**Survey of density of states near the Fermi level and density across crystals that contain lead**

Listed below are the density of states near the Fermi level and density of 8 crystals that contain lead, as obtained from calculations at the PBE level with VASP 6.6.1.

| crystal | structure | DOS within 0.2 eV of the Fermi level (states/eV per atom) | density (g/cm³) |
|---|---|---|---|
| Au4SnPbP4 | Amm2 | 0.3 | 9.64 |
| VNi2Pb | Heusler | 1.5 | 10.61 |
| CaPb3 | Cu3Au type | 0.4 | 8.97 |
| Ge3Sn3Pb4 | Imm2 | 0.2 | 6.58 |
| Ge3Sn4Pb3 | Imm2 | 0.2 | 6.28 |
| ZnPb3 | P6_3/mmc | 0.5 | 9.97 |
| AuGe2Pb2 | Aea2 | 0.4 | 10.13 |
| GePb3 | P-4m2 | 0.3 | 7.48 |

VNi2Pb shows the highest density in the set, 10.61 g/cm³, while the lowest density, 6.28 g/cm³, is found for Ge3Sn4Pb3. In the majority of cases, the crystals of higher density of states near the Fermi level are also those of higher density. One departure from the trend concerns CaPb3 and Au4SnPbP4. With 0.4 states/eV per atom against 0.3 states/eV per atom, CaPb3 has the higher density of states near the Fermi level, but its density (8.97 g/cm³) is lower than that of Au4SnPbP4 (9.64 g/cm³).